This page collects 7 films that contain arsenic together with their mean nearest-neighbour distance and surface energy, which we calculated with SevenNet-l3i5+D3(BJ) using SevenNet 0.13.0.

```json
[
  {"crystal": "MgSiAs2(110)", "crystal structure": "I-42d", "film": "4.2 Å", "mean nearest-neighbour distance (Å)": 2.35, "surface energy (J/m²)": 0.761},
  {"crystal": "Ga3InAs4(010)", "crystal structure": "Cm", "film": "6.1 Å", "mean nearest-neighbour distance (Å)": 2.47, "surface energy (J/m²)": 0.710},
  {"crystal": "Ca2As(100)", "crystal structure": "I4/mmm", "film": "6.9 Å", "mean nearest-neighbour distance (Å)": 2.98, "surface energy (J/m²)": 0.635},
  {"crystal": "AlGa3As2P2(010)", "crystal structure": "Cm", "film": "9.8 Å", "mean nearest-neighbour distance (Å)": 2.36, "surface energy (J/m²)": 0.957},
  {"crystal": "InAs(110)", "crystal structure": "zinc blende", "film": "8.6 Å", "mean nearest-neighbour distance (Å)": 2.65, "surface energy (J/m²)": 0.619},
  {"crystal": "GaAs(110)", "crystal structure": "zinc blende", "film": "12.1 Å", "mean nearest-neighbour distance (Å)": 2.44, "surface energy (J/m²)": 0.805},
  {"crystal": "CdAs2O6(11-20)", "crystal structure": "P-31m", "film": "7.3 Å", "mean nearest-neighbour distance (Å)": 1.85, "surface energy (J/m²)": 1.257}
]
```

There is a general tendency for the surface energy to be lower in crystals whose mean nearest-neighbour distance is larger, with some exceptions. Ca2As(100) and InAs(110) break the pattern: Ca2As(100) has the larger mean nearest-neighbour distance of the two (2.98 Å versus 2.65 Å), and still its surface energy (0.635 J/m²) is higher than that of InAs(110) (0.619 J/m²). Of all the crystals in the table, CdAs2O6(11-20) has the highest surface energy at 1.257 J/m², while InAs(110) has the lowest at 0.619 J/m².